### Crystals of space group P4/mmm: Debye temperature and volume per atom

The table below lists the Debye temperature and volume per atom of 10 crystals of space group P4/mmm, all calculated with MACE-MPA-0 in MACE.

| crystal | elastic Debye temperature (K) | volume per atom (Å³) |
|---|---|---|
| ZrHfCN | 618.39 | 12.2 |
| RbKSb2O6 | 561.81 | 13.4 |
| Al2CoRh | 553.55 | 12.6 |
| Fe2CoNi4Pd | 462.79 | 11.9 |
| GaCo4Ru3 | 455.62 | 12.5 |
| Al3Cu | 352.84 | 15.1 |
| Na2ClF | 345.49 | 19.1 |
| NiPdSn4 | 196.24 | 22.5 |
| AuPt | 186.66 | 16.7 |
| LaPbBi2 | 94.94 | 31.6 |

Crystals with a higher Debye temperature tend to have a smaller volume per atom, though the trend is not strict. This does not hold for RbKSb2O6 and Fe2CoNi4Pd: the Debye temperature of RbKSb2O6 is higher (561.81 K compared with 462.79 K), but its volume per atom is larger, 13.4 Å³ against 11.9 Å³. The 3 crystals that contain cobalt have a mean Debye temperature of 490.65 K, against 336.62 K for the rest.